Results for crystals that contain gallium: densities of states near the Fermi level

Below are densities of states near the Fermi level for 9 crystals that contain gallium. These are calculated values, obtained with WC in SIESTA 5.4.2. The geometries used here come from a prior PBEsol relaxation. Mean atomic mass comes from the chemical formula, not from the calculations.

```
crystal             DOS within 0.2 eV of the Fermi level (states/eV per atom)  mean atomic mass (u)
GaAu4Sn (R3)                                                             0.30                   163
V3Ga (Pm-3n)                                                             1.67                    56
VGa2 (P6_222)                                                            0.86                    63
Ga2CO (R3m)                                                              0.13                    42
ScGa3 (Cu3Au type)                                                       0.43                    64
GaMo3 (Pm-3n)                                                            0.45                    89
GaAu4Pb (R3)                                                             0.36                   177
Al3Ga3Au2 (P-4m2)                                                        0.34                    86
Ga3InC3 (P-6m2)                                                          0.27                    51
```

For V3Ga the density of states near the Fermi level is 1.67 states/eV per atom, the highest value here. For Ga2CO it is 0.13 states/eV per atom, the lowest value. The density of states near the Fermi level does not follow the mean atomic mass in any clear way in these data.